Density of states near the Fermi level, mean nearest-neighbour distance and density of crystals of space group P6_3/mmc

Each row gives density of states near the Fermi level, mean nearest-neighbour distance and density for one of 18 crystals of space group P6_3/mmc. The numbers were calculated with r2SCAN, using the unnamed code.

| crystal | DOS within 0.2 eV of the Fermi level (states/eV per atom) | mean nearest-neighbour distance (Å) | density (g/cm³) |
|---|---|---|---|
| CaIn2 | 0.12 | 3.03 | 5.5 |
| Ti3Sb | 1.32 | 2.88 | 6.3 |
| YGaAu | 0.41 | 2.78 | 9.5 |
| MgScGe | 0.44 | 2.77 | 4.1 |
| Ti2Sn | 0.47 | 2.76 | 6.5 |
| CaGa2 | 0.09 | 2.76 | 4.7 |
| Pt2Sn3 | 0.31 | 2.73 | 11.5 |
| Ti2Ga | 1.07 | 2.64 | 5.7 |
| HgSe | 0.22 | 2.62 | 7.9 |
| ZrInNi2 | 0.61 | 2.59 | 8.4 |
| Zn3Pt2 | 0.33 | 2.55 | 11.5 |
| TiGe | 0.27 | 2.52 | 4.7 |
| Fe3Ge | 0.53 | 2.52 | 8.1 |
| Al3Rh | 0.17 | 2.50 | 5.0 |
| Zr2TiN | 0.75 | 2.48 | 6.0 |
| Ni3Si | 0.58 | 2.43 | 8.1 |
| Ti2CS | 0.26 | 2.24 | 4.7 |
| Cr2AlN | 0.43 | 2.18 | 5.2 |

In these crystals, density and mean nearest-neighbour distance do not appear to be related in any clear way. The largest mean nearest-neighbour distance in the table belongs to CaIn2, at 3.03 Å. The smallest belongs to Cr2AlN, at 2.18 Å.